We begin with a table of 15 films that contain boron. It shows the mean nearest-neighbour distance and electron affinity of each crystal, calculated in VASP with PBE.

```
crystal         crystal structure                     film  mean nearest-neighbour distance (Å)  electron affinity (eV)
AlB2N3(100)                 I-4m2                    4.1 Å                                1.588                    5.17
B2AsN(010)                   C2/m                    5.3 Å                                1.574                    4.96
B3AsP2(110)                     –  10 Å, As at the surface                                1.944                    4.70
AlGa3BP5(100)                   –    9 Å, B at the surface                                2.189                    4.60
BSb(110)              zinc blende                    7.5 Å                                2.244                    4.54
InB2Sb3(100)                 Imm2                    7.9 Å                                2.373                    4.31
BN(110)               zinc blende                   12.8 Å                                1.538                    4.16
B2SbAs(11-20)                 R3m                    3.6 Å                                2.046                    4.07
AlBSbAs(11-20)                R3m                    3.9 Å                                2.191                    4.06
GaBPN(11-20)                  R3m                    6.4 Å                                1.712                    4.03
InBBiAs(11-20)                R3m                    4.1 Å                                2.251                    3.96
B2PN(11-20)                  P3m1                    7.2 Å                                1.630                    3.90
LiBC(11-20)              P6_3/mmc                    5.5 Å                                1.708                    3.37
AlBN2(11-20)                    –    7 Å, N at the surface                                1.597                    2.52
CsNa2BO3(100)                   –    9 Å, O at the surface                                1.906                    2.31
```

In this table, mean nearest-neighbour distance and electron affinity show no clear relation to each other. Although AlB2N3(100) and AlBN2(11-20) have almost equal mean nearest-neighbour distance, 1.588 Å and 1.597 Å, their values of electron affinity are clearly different, 5.17 eV and 2.52 eV. Among these crystals, the mean nearest-neighbour distance is largest for InB2Sb3(100) and smallest for BN(110), with values of 2.373 Å and 1.538 Å respectively.